# Calculated net spin moment per atom and minimum optical phonon frequency of crystals of space group P4/mmm that contain copper

The table below lists the net spin moment per atom and minimum optical phonon frequency of 7 crystals of space group P4/mmm that contain copper, all calculated with PBEsol in VASP 6.6.1.

```
crystal,net moment per atom (μB),min. optical phonon at Γ (cm⁻¹)
Ni4Cu5Pt,0.11,74.4
NiCu2Ru,0.38,162.2
In2CoCu,0.16,103.0
NiCu,0.23,199.8
Co3Cu,1.17,146.8
Ti2CoCu,0.09,102.1
TiCu2Au,0.13,122.8
```

There is a tendency, rather than a strict rule, for a larger net spin moment per atom to accompany a higher minimum optical phonon frequency. Compare Co3Cu with NiCu. The net spin moment per atom is 1.17 μB for Co3Cu and 0.23 μB for NiCu, so Co3Cu has the larger net spin moment per atom, but its minimum optical phonon frequency is lower: 146.8 cm⁻¹ against 199.8 cm⁻¹. Of the crystals listed, NiCu has the highest minimum optical phonon frequency (199.8 cm⁻¹) and Ni4Cu5Pt the lowest (74.4 cm⁻¹).